## Band gap, electron affinity and ionisation energy of films with (10-10) faces

Listed below are 9 films with (10-10) faces together with their band gap, electron affinity and ionisation energy. These quantities were computed at the PBEsol level, and SIESTA was used for all calculations. The structures used here were obtained from a preceding relaxation with PBE.

```
crystal         crystal structure                    film  band gap (eV)  electron affinity (eV)  ionisation energy (eV)
CdTe(10-10)                P3_221                  13.3 Å           1.07                    3.32                   4.381
SiGe(10-10)                  R-3m         4.6 Å, H-capped           2.00                    3.05                   5.051
ScAl3O6(10-10)              P-3m1                   8.2 Å           3.11                    3.26                   6.363
Sc2AlN3(10-10)                  –  8 Å, Sc at the surface           0.72                    3.00                   3.715
Rb2SnF6(10-10)              P-3m1                  16.1 Å           4.91                    2.23                   7.136
ScAlN2(10-10)                R-3m                   3.5 Å           1.56                    2.65                   4.210
NbGaC2(10-10)              P6_3mc                   8.9 Å           0.15                    2.96                   3.104
Sn2PbS3(10-10)              P-3m1                   7.2 Å           0.49                    4.38                   4.872
BN(10-10)                wurtzite                   6.6 Å           4.49                    1.41                   5.907
```

Among the crystals considered, Rb2SnF6(10-10) has the largest band gap, at 4.91 eV, while the smallest band gap, 0.15 eV, is obtained for NbGaC2(10-10). Crystals with a higher ionisation energy tend to have a larger band gap as well. A deviation is observed for Sn2PbS3(10-10) compared with ScAlN2(10-10). Its ionisation energy is higher (4.872 eV against 4.210 eV), but its band gap (0.49 eV) is smaller than that of ScAlN2(10-10) (1.56 eV).